**Crystals of space group F-43m: maximum atomic spin moment, volume per atom and formation energy**

The following table contains the maximum atomic spin moment, volume per atom and formation energy of 6 crystals of space group F-43m. All values are calculated, using LDA in Quantum ESPRESSO.

```json
[
  {"crystal": "CsKMoF6", "max. spin moment of an atom (μB)": 1.01, "volume per atom (Å³)": 16.8, "formation energy (eV/atom)": -2.8224},
  {"crystal": "Ti2MnO4", "max. spin moment of an atom (μB)": 3.62, "volume per atom (Å³)": 10.5, "formation energy (eV/atom)": -2.7631},
  {"crystal": "CaCdNi4O8", "max. spin moment of an atom (μB)": 0.64, "volume per atom (Å³)": 10.5, "formation energy (eV/atom)": -1.3793},
  {"crystal": "MgCdNi4O8", "max. spin moment of an atom (μB)": 0.62, "volume per atom (Å³)": 10.0, "formation energy (eV/atom)": -1.3458},
  {"crystal": "ZnCdNi4O8", "max. spin moment of an atom (μB)": 0.62, "volume per atom (Å³)": 9.9, "formation energy (eV/atom)": -1.1711},
  {"crystal": "CdNi4HgO8", "max. spin moment of an atom (μB)": 0.46, "volume per atom (Å³)": 10.5, "formation energy (eV/atom)": -0.9909}
]
```

A larger maximum atomic spin moment generally goes together with a lower formation energy in this table. Ti2MnO4 and CsKMoF6 run against this tendency. Ti2MnO4 has the larger maximum atomic spin moment of the two (3.62 μB against 1.01 μB), yet its formation energy is higher (−2.7631 eV/atom against −2.8224 eV/atom). The formation energy ranges from −2.8224 eV/atom for CsKMoF6 to −0.9909 eV/atom for CdNi4HgO8.

With LDA, the calculated volumes are usually somewhat smaller than measured, and the densities therefore somewhat larger. Whether each of these crystals can be made is not settled by such calculations, and several exist only on paper.